# Crystals of 5 elements: effective electron mass and minimum direct gap

We have now calculated the effective electron mass and minimum direct gap for 7 crystals of 5 elements, using AM05 in VASP, and the results are collected in the table. The crystal structures were relaxed beforehand with r2SCAN. The mean atomic mass needs no calculation, since the formula fixes it.

| crystal | electron mass (mₑ) | mean atomic mass (u) | minimum direct gap (eV) |
|---|---|---|---|
| AlInCdTe2S2 (C2) | 0.181 | 81.9 | 1.147 |
| Sr2Au2SeSF2 (P4mm) | 0.197 | 89.8 | 0.331 |
| SnH5CI3N2 (Amm2) | 0.251 | 45.4 | 0.809 |
| Sr2Cu2SeSF2 (P4mm) | 0.282 | 56.4 | 1.393 |
| SnAs2H5CI3 (Amm2) | 0.459 | 55.5 | 1.193 |
| Sr2Li2SeSF2 (P4mm) | 0.507 | 42.3 | 3.280 |
| ScAlCdTe2S2 (C2) | 0.863 | 72.0 | 1.775 |

On the whole, the effective electron mass follows the minimum direct gap upward, although some crystals may not fit the trend. Compare AlInCdTe2S2 with Sr2Au2SeSF2. The minimum direct gap is larger for AlInCdTe2S2 (1.147 eV against 0.331 eV), but the effective electron mass of AlInCdTe2S2 is smaller (0.181 mₑ against 0.197 mₑ). None of the other crystals reaches the effective electron mass of ScAlCdTe2S2, which is 0.863 mₑ, and none goes below that of AlInCdTe2S2, which is 0.181 mₑ.